Crystals that contain aluminium: minimum direct gaps

Below you find the minimum direct gaps of 11 crystals that contain aluminium. None of these values were measured. They were calculated with LDA in SIESTA. All structures had been relaxed in advance. That relaxation used r2SCAN, a different method. One column is different from the others. The mean atomic mass comes from the formula, not from the calculations.

| crystal | structure | minimum direct gap (eV) | mean atomic mass (u) |
|---|---|---|---|
| AlGaSbAs | P3m1 | 0.259 | 73 |
| Al2GaAs2P | I-4m2 | 1.376 | 51 |
| Al2Ga2SiO8 | Cm | 3.357 | 27 |
| Al5In3P8 | P3m1 | 1.260 | 45 |
| AlB2N3 | Cmc2_1 | 4.645 | 15 |
| Al5In3N8 | P3m1 | 0.592 | 37 |
| Y2AlGaO6 | R3 | 3.589 | 37 |
| Al5In3As8 | P3m1 | 0.566 | 67 |
| AlGa2Sb3 | Pm | 0.218 | 89 |
| TaAlFe2 | Heusler | 0.200 | 80 |
| Al5In3Sb8 | P3m1 | 0.349 | 91 |

Now compare the minimum direct gap with the mean atomic mass. Crystals with a larger minimum direct gap mostly have a lower mean atomic mass. This is a tendency, not a strict rule. Take Al2GaAs2P and Al5In3N8 as a counterexample. Their minimum direct gap values are 1.376 eV and 0.592 eV. Their mean atomic mass values are 51 u and 37 u. So Al2GaAs2P has the larger minimum direct gap, but its mean atomic mass is higher. Which crystal has the largest minimum direct gap? The answer is AlB2N3, with 4.645 eV. The smallest minimum direct gap is found for TaAlFe2, with 0.200 eV. Let us compare averages. The 3 crystals that contain antimony have a mean minimum direct gap of 0.275 eV. The rest have a mean minimum direct gap of 1.948 eV.